**Volume per atom and longitudinal speed of sound of crystals that contain phosphorus**

Using UPET with PET-OMAD-S, the volume per atom and longitudinal speed of sound were calculated for 8 crystals that contain phosphorus. The table below shows what came out.

| crystal | structure | volume per atom (Å³) | longitudinal speed of sound (km/s) |
|---|---|---|---|
| Cd2Sn2AsP3 | Pc | 25.8 | 4.313 |
| Ga3InBi3P | R3m | 29.8 | 3.162 |
| NbVPC | R3m | 12.3 | 7.292 |
| In2B2SbP3 | Cmm2 | 19.1 | 4.536 |
| AlIn2P3 | Imm2 | 23.6 | 5.276 |
| AlTlAsP | Pmm2 | 24.8 | 4.188 |
| In3AsPN | P3m1 | 22.8 | 4.375 |
| In4AsP3 | P-4m2 | 26.1 | 4.524 |

The crystal with the largest volume per atom is Ga3InBi3P (29.8 Å³), and the one with the smallest volume per atom is NbVPC (12.3 Å³). There is a tendency in the table: where the longitudinal speed of sound is higher, the volume per atom is usually smaller. It is a tendency, not a strict law, so some crystals may not follow it. In4AsP3 does not follow this pattern. Its longitudinal speed of sound of 4.524 km/s is higher than the 4.188 km/s of AlTlAsP, yet its volume per atom, 26.1 Å³, is larger than that of AlTlAsP (24.8 Å³).